Table of longitudinal speed of sound and transverse speed of sound for crystals of three elements

For 9 crystals of three elements, the longitudinal speed of sound and transverse speed of sound below were calculated with GFN1-xTB using tblite 0.8.0.

| crystal | structure | longitudinal speed of sound (km/s) | transverse speed of sound (km/s) |
|---|---|---|---|
| Al3AsP2 | Cm | 6.4 | 3.5 |
| Cu3AgBr4 | Pm-3m | 3.8 | 1.7 |
| Si6SnPb | R3m | 3.9 | 1.8 |
| TaSi5Ge6 | C2 | 4.9 | 2.3 |
| Si7SnC8 | F-43m | 9.9 | 5.8 |
| Ag4Br3Cl | P-43m | 3.1 | 1.0 |
| SiGe6Pb | Amm2 | 4.2 | 2.2 |
| Ti3CN2 | Cmcm | 8.7 | 4.7 |
| Ti2CN | P4/mmm | 9.0 | 4.9 |

Ranking the crystals by longitudinal speed of sound gives the same ranking as by transverse speed of sound, with no exception. The longitudinal speed of sound ranges from 3.1 km/s for Ag4Br3Cl to 9.9 km/s for Si7SnC8.